## Calculated net spin moment per atom and density of states near the Fermi level for films that contain titanium

Calculated quantities: net spin moment per atom and density of states near the Fermi level. Set: 10 films that contain titanium. Method: LDA. Program: SIESTA 5.4.2. Structural relaxation was performed separately, with PBE.

| crystal | crystal structure | film | net moment per atom (μB) | DOS within 0.2 eV of the Fermi level (states/eV per atom) |
|---|---|---|---|---|
| Ti2Nb4C3(10-10) | – | 8 Å, Ti at the surface | 0.000 | 1.0 |
| Ti2Ta3W5(010) | – | 12 Å, Ti at the surface | 0.000 | 1.2 |
| TiPtSi2(010) | – | 7 Å, Ti at the surface | 0.000 | 0.7 |
| TiWCN(11-20) | P3m1 | 8.7 Å | 0.000 | 0.7 |
| TiTaO4(010) | Cmmm | 13.6 Å | 0.093 | 0.5 |
| TiVO4(100) | I-4m2 | 5.7 Å | 0.130 | 0.4 |
| TiRuO4(010) | Cmmm | 10.0 Å | 0.138 | 0.6 |
| TiFe2Mo(110) | P4/mmm | 8.3 Å | 0.284 | 1.2 |
| TiAlFe2(110) | – | 8 Å, Ti at the surface | 0.298 | 1.1 |
| Ti2CrN3(110) | I4/mmm | 4.2 Å | 0.386 | 0.4 |

Net spin moment per atom and density of states near the Fermi level do not follow each other in any evident way here.